Below are calculated density of states near the Fermi level, transverse speed of sound and linear thermal expansion coefficient at 300 K for 8 crystals of space group Pnma. Method: PBEsol, program: VASP.

```json
[
  {"crystal": "TiB", "DOS within 0.2 eV of the Fermi level (states/eV per atom)": 0.498, "transverse speed of sound (km/s)": 6.5, "linear thermal expansion at 300 K (×10⁻⁶/K)": 5.65},
  {"crystal": "MoP", "DOS within 0.2 eV of the Fermi level (states/eV per atom)": 0.507, "transverse speed of sound (km/s)": 4.1, "linear thermal expansion at 300 K (×10⁻⁶/K)": 6.40},
  {"crystal": "NiB", "DOS within 0.2 eV of the Fermi level (states/eV per atom)": 0.396, "transverse speed of sound (km/s)": 4.1, "linear thermal expansion at 300 K (×10⁻⁶/K)": 8.70},
  {"crystal": "TiCu", "DOS within 0.2 eV of the Fermi level (states/eV per atom)": 1.223, "transverse speed of sound (km/s)": 2.7, "linear thermal expansion at 300 K (×10⁻⁶/K)": 12.63},
  {"crystal": "PtSi", "DOS within 0.2 eV of the Fermi level (states/eV per atom)": 0.232, "transverse speed of sound (km/s)": 2.5, "linear thermal expansion at 300 K (×10⁻⁶/K)": 8.55},
  {"crystal": "LaGe", "DOS within 0.2 eV of the Fermi level (states/eV per atom)": 0.855, "transverse speed of sound (km/s)": 2.5, "linear thermal expansion at 300 K (×10⁻⁶/K)": 10.67},
  {"crystal": "PtGe", "DOS within 0.2 eV of the Fermi level (states/eV per atom)": 0.249, "transverse speed of sound (km/s)": 2.1, "linear thermal expansion at 300 K (×10⁻⁶/K)": 10.43},
  {"crystal": "LaCu", "DOS within 0.2 eV of the Fermi level (states/eV per atom)": 0.723, "transverse speed of sound (km/s)": 1.4, "linear thermal expansion at 300 K (×10⁻⁶/K)": 13.96}
]
```

As a rule, though with exceptions, the transverse speed of sound is lower where the linear thermal expansion coefficient at 300 K is larger. This does not hold for TiCu and PtGe, though: the linear thermal expansion coefficient at 300 K of TiCu is larger (12.63 ×10⁻⁶/K compared with 10.43 ×10⁻⁶/K), yet its transverse speed of sound is higher than that of PtGe (2.7 km/s compared with 2.1 km/s). The largest linear thermal expansion coefficient at 300 K belongs to LaCu (13.96 ×10⁻⁶/K), the smallest to TiB (5.65 ×10⁻⁶/K).